### A table of density and minimum optical phonon frequency for crystals that contain silicon

This table gives calculated values of density and minimum optical phonon frequency for 8 crystals that contain silicon. The calculations were done with CHGNet 0.3.0 in the chgnet package.

\begin{tabular}{lrrr}
\hline
crystal & structure & density (g/cm³) & min. optical phonon at Γ (cm⁻¹) \\
\hline
Cs2SiF6 & Fm-3m & 3.7 & 63 \\
WSiO4 & P-42\_1m & 7.6 & 104 \\
NbSi2 & Fddd & 5.6 & -108 \\
WSi3Pb3O12 & R3 & 5.5 & 34 \\
Si3Ge & P3m1 & 3.1 & 95 \\
IrSi & P2\_13 & 13.5 & 71 \\
CoNiSi4 & P4/mmm & 4.9 & -148 \\
RuSi & P2\_13 & 8.2 & 49 \\
\hline
\end{tabular}

The density ranges from 3.1 g/cm³ for Si3Ge up to 13.5 g/cm³ for IrSi. Sorting the table by density does not put the minimum optical phonon frequency into any recognisable order. Although NbSi2 and WSi3Pb3O12 are almost level in density (5.6 g/cm³ against 5.5 g/cm³), the minimum optical phonon frequency of NbSi2 is −108 cm⁻¹ and that of WSi3Pb3O12 is 34 cm⁻¹. Look out for any negative numbers in this table. By convention, a negative phonon frequency represents an imaginary one, and that means the structure is not stable as it stands.